# Crystals of three elements: elastic constant C12, longitudinal speed of sound, formation energy and elastic constant C33

For this table we took 6 crystals of three elements and ran r2SCAN calculations in VASP 6.6.1 to get their elastic constant C12, longitudinal speed of sound, formation energy and elastic constant C33.

<table>
<tr><th>crystal</th><th>structure</th><th>C12 (GPa)</th><th>longitudinal speed of sound (km/s)</th><th>formation energy (eV/atom)</th><th>C33 (GPa)</th></tr>
<tr><td>In2BiSb</td><td>P-4m2</td><td>19.91</td><td>3.205</td><td>-0.16</td><td>56.14</td></tr>
<tr><td>Mg3BN3</td><td>P4/mmm</td><td>17.80</td><td>8.553</td><td>-1.04</td><td>291.27</td></tr>
<tr><td>CuInS2</td><td>P-4m2</td><td>38.01</td><td>4.835</td><td>-0.65</td><td>92.70</td></tr>
<tr><td>AlCuO2</td><td>R-3m</td><td>81.43</td><td>7.763</td><td>-2.34</td><td>607.26</td></tr>
<tr><td>GaAuTe2</td><td>I-42d</td><td>45.04</td><td>3.385</td><td>-0.27</td><td>69.65</td></tr>
<tr><td>ScAl2N3</td><td>I-4m2</td><td>54.36</td><td>9.318</td><td>-1.65</td><td>260.77</td></tr>
</table>

As a tendency rather than a strict rule, the crystals with the higher elastic constants C33 had the lower formation energies. One exception was Mg3BN3 against ScAl2N3. Mg3BN3 had the higher elastic constant C33 (291.27 GPa against 260.77 GPa), yet its formation energy was higher, -1.04 eV/atom against -1.65 eV/atom.